Calculations with PBEsol in GPAW give the mean nearest-neighbour distance and formation energy of the 12 crystals that contain niobium listed below.

\begin{tabular}{lrr}
\hline
crystal & mean nearest-neighbour distance (Å) & formation energy (eV/atom) \\
\hline
TaNbCu6S8 (P-42m) & 2.3189 & -0.631 \\
Ta3NbSe6 (Pm) & 2.5630 & -0.831 \\
Nb6BiSb (Pm-3) & 2.6892 & -0.199 \\
Ba2TiNbS6 (P-3m1) & 2.6210 & -1.672 \\
Ta5NbN6 (P-62m) & 2.0770 & -1.339 \\
NbVO5 (Cm) & 1.7582 & -2.477 \\
NbAsO4 (P-4m2) & 2.0110 & -1.834 \\
NbInSi2 (R3m) & 2.5440 & 0.071 \\
Nb2O5 (Pmmn) & 1.8428 & -2.738 \\
Ta5NbN6 (P-6) & 2.0763 & -1.338 \\
NbAg (P4/nmm) & 2.8029 & 0.111 \\
TiNbAl3PtRu4 (Amm2) & 2.5560 & -0.676 \\
\hline
\end{tabular}

The mean nearest-neighbour distance and the formation energy tend to rise together: a larger mean nearest-neighbour distance usually comes with a higher formation energy. The tendency does not hold for Ba2TiNbS6 and TaNbCu6S8. The mean nearest-neighbour distance of Ba2TiNbS6 is larger (2.6210 Å against 2.3189 Å), but its formation energy is lower (-1.672 eV/atom against -0.631 eV/atom). Ta3NbSe6 and NbInSi2 also break the trend. The mean nearest-neighbour distance of Ta3NbSe6 is larger (2.5630 Å vs. 2.5440 Å), but its formation energy is lower (-0.831 eV/atom vs. 0.071 eV/atom).